The table below lists the band gap and density of 15 crystals of space group I-42d, all calculated with PBEsol in VASP.

| crystal | band gap (eV) | density (g/cm³) |
|---|---|---|
| CaBeO2 | 4.848 | 3.3 |
| ZnCl2 | 4.038 | 3.0 |
| ZrSe2 | 1.413 | 4.4 |
| NaInSe2 | 1.389 | 4.1 |
| CaSiP2 | 1.106 | 2.6 |
| BeSnP2 | 0.799 | 4.0 |
| BeGeP2 | 0.743 | 3.5 |
| GeSn2N4 | 0.695 | 6.8 |
| BeSnO2 | 0.550 | 5.9 |
| Ge3Sn | 0.000 | 6.8 |
| Ga2BiP | 0.000 | 6.3 |
| Hg2TeSe | 0.000 | 8.0 |
| GeSnN2 | 0.000 | 6.4 |
| GeSnP2 | 0.000 | 4.9 |
| GeSnAs2 | 0.000 | 5.9 |

- Where the band gap is larger, the density is usually lower.
- An exception to watch for is GeSn2N4. Its band gap of 0.695 eV is above the 0.000 eV of GeSnP2, and still its density (6.8 g/cm³) is higher than that of GeSnP2 (4.9 g/cm³).
- ZrSe2 and BeGeP2 are another exception: ZrSe2 has the larger band gap (1.413 eV against 0.743 eV), yet its density is higher (4.4 g/cm³ against 3.5 g/cm³).
- Averaged over the 7 crystals that contain tin, the band gap is 0.292 eV, compared with 1.692 eV for the remaining ones.